Computed distance to the site's neighbours and change in volume per atom for point defects in crystals that contain oxygen

The distance to the site's neighbours and change in volume per atom in this table rest on calculations with SevenNet-l3i5+D3(BJ) in SevenNet and cover 9 point defects in crystals that contain oxygen.

| crystal | crystal structure | defect | mean distance to neighbours (Å) | change in volume (%) |
|---|---|---|---|---|
| Be4TeO7 | F-43m | B-doped, cell of 48 atoms | 1.50 | −0.67 |
| AlInO3 | P6_3/mmc | Ge-doped, cell of 30 atoms | 1.90 | 1.00 |
| In2O3 | R-3c | 12.5% Cd | 2.33 | 1.90 |
| AlAgO2 | R-3m | Mg-doped, cell of 28 atoms | 2.05 | 1.19 |
| MgZnO2 | Pmc2_1 | Y-doped, cell of 32 atoms | 2.16 | 2.52 |
| CrInO3 | R3c | Ni-doped, cell of 40 atoms | 2.08 | 0.01 |
| K2CaC2O6 | R-3m | 25% Al | 1.68 | 5.83 |
| BaTiO3 | Amm2 | Rb-doped, cell of 40 atoms | 2.89 | 0.29 |
| TiO2 | P4_2/mnm | Sn-doped, cell of 24 atoms | 2.06 | 2.30 |

Knowing the change in volume per atom of a crystal here says little about its distance to the site's neighbours. No crystal here exceeds Rb-doped BaTiO3 in distance to the site's neighbours (2.89 Å), and none falls below B-doped Be4TeO7 (1.50 Å).